**Computed maximum gap near the Fermi level, change in volume per atom and distance to the site's neighbours for point defects in crystals that contain indium**

Below are 9 point defects in crystals that contain indium with their maximum gap near the Fermi level, change in volume per atom and distance to the site's neighbours. All values were calculated with r2SCAN+rVV10 in the unnamed code.

| crystal | crystal structure | defect | max. gap near the Fermi level (eV) | change in volume (%) | mean distance to neighbours (Å) |
|---|---|---|---|---|---|
| Ba2In2O5 | Ima2 | Se-doped, cell of 36 atoms | 1.182 | 4.28 | 2.51 |
| NbInO4 | P2/c | Pb-doped, cell of 24 atoms | 1.651 | 2.50 | 2.29 |
| Sc3Ga2InN6 | Cm | C-doped, cell of 24 atoms | 1.370 | 1.07 | 2.24 |
| InCuO2 | R-3m | Sn-doped, cell of 28 atoms | 0.425 | 0.86 | 2.10 |
| Ga2In2TeSe3 | Cm | Br-doped, +1% biaxial strain in the (100) plane, cell of 32 atoms | 0.681 | 0.19 | 2.79 |
| Ga3InP4 | Amm2 | Cd-doped, cell of 32 atoms | 1.294 | -0.30 | 2.48 |
| InSe | P6_3/mmc | 25% Pb | 0.362 | -0.36 | 2.93 |
| CuInS2 | I-42d | Ag-doped, cell of 32 atoms | 0.415 | -0.73 | 2.49 |
| InAs | wurtzite | Ga-doped, cell of 36 atoms | 0.205 | -1.20 | 2.48 |

If you compare two crystals, the one with the larger change in volume per atom usually has the larger maximum gap near the Fermi level as well. Se-doped Ba2In2O5 goes against this: its change in volume per atom is larger than that of C-doped Sc3Ga2InN6 (4.28 % against 1.07 %), yet its maximum gap near the Fermi level is smaller (1.182 eV against 1.370 eV). Of all the crystals here, Pb-doped NbInO4 has the largest maximum gap near the Fermi level (1.651 eV) and Ga-doped InAs the smallest (0.205 eV).